# Debye temperature and minimum direct gap of crystals of space group P-3m1

Below are the Debye temperature and minimum direct gap of 11 crystals of space group P-3m1. They were calculated with LDA. The program was VASP 6.6.1. Mean atomic mass comes directly from the formula. The calculations do not produce it.

```
crystal    mean atomic mass (u)  elastic Debye temperature (K)  minimum direct gap (eV)
MgBe2N2                      14                           1284                      5.5
Ca2MgO3                      25                            725                      4.5
Ca2ZnO3                      32                            521                      3.6
Mg2ZnO3                      27                            738                      3.4
MgBe2P2                      21                            686                      2.7
MgBe2As2                     38                            462                      2.5
Mg2CdO3                      35                            609                      2.4
Sc2AlN3                      26                            941                      1.7
CaBe2As2                     42                            457                      1.3
ScInCu2O4                    44                            393                      1.2
Na2PdC2                      35                            336                      0.7
```

The table shows a tendency. The mean atomic mass mostly falls as the Debye temperature grows. Mg2ZnO3 and MgBe2P2 go against this tendency. The Debye temperature of Mg2ZnO3 is higher, at 738 K against 686 K. Yet its mean atomic mass is higher, at 27 u against 21 u. Another counterexample involves CaBe2As2 and Na2PdC2. Of the two, CaBe2As2 has the higher Debye temperature: 457 K, while Na2PdC2 has 336 K. Still, CaBe2As2 has a mean atomic mass of 42 u, which is higher than the 35 u of Na2PdC2. The Debye temperature ranges from 336 K for Na2PdC2 to 1284 K for MgBe2N2.